**Effective hole mass, volume per atom and band gap of crystals that contain zinc: calculated values**

For 11 crystals that contain zinc, the effective hole mass, volume per atom and band gap were calculated with LDA, using VASP 6.6.1. The results are collected in the following table. These calculations said nothing about whether all the crystals could actually be made, and several existed only on paper.

```
crystal,hole mass (mₑ),volume per atom (Å³),band gap (eV)
ZnAlBS4 (I-4),1.037,17.881,2.85
MgZn2S3 (Cc),0.441,19.710,2.49
MgZn3Be2Se6 (P31m),0.364,20.387,2.07
CdZnS2 (P3m1),0.397,21.268,1.22
Mg6ZnS7 (I-4m2),0.904,21.448,2.99
HfZnCu2Se4 (I-4),0.608,21.754,1.00
MgZn3Se3S (Pm),0.302,21.763,1.55
Zn4CdSe5 (I-4m2),0.198,22.745,0.99
Mg3Zn5Te2Se6 (P1),0.313,24.463,1.17
Mg2Zn3Te4Se (Imm2),0.278,27.856,1.35
Zn5CdHg2Te8 (Pm),0.119,29.340,0.46
```

Crystals with a larger volume per atom tended to have a smaller effective hole mass. One exception was HfZnCu2Se4: its volume per atom was larger than that of MgZn3Be2Se6 (21.754 Å³ against 20.387 Å³), yet its effective hole mass, 0.608 mₑ, was larger than the 0.364 mₑ of MgZn3Be2Se6. The comparison of Mg6ZnS7 with MgZn2S3 gave one more exception. In spite of the larger volume per atom of Mg6ZnS7, 21.448 Å³ compared with 19.710 Å³, its effective hole mass of 0.904 mₑ was larger than the 0.441 mₑ of MgZn2S3. Averaged over the 3 crystals that contain tellurium, the volume per atom came to 27.220 Å³, against 20.870 Å³ for the remaining crystals.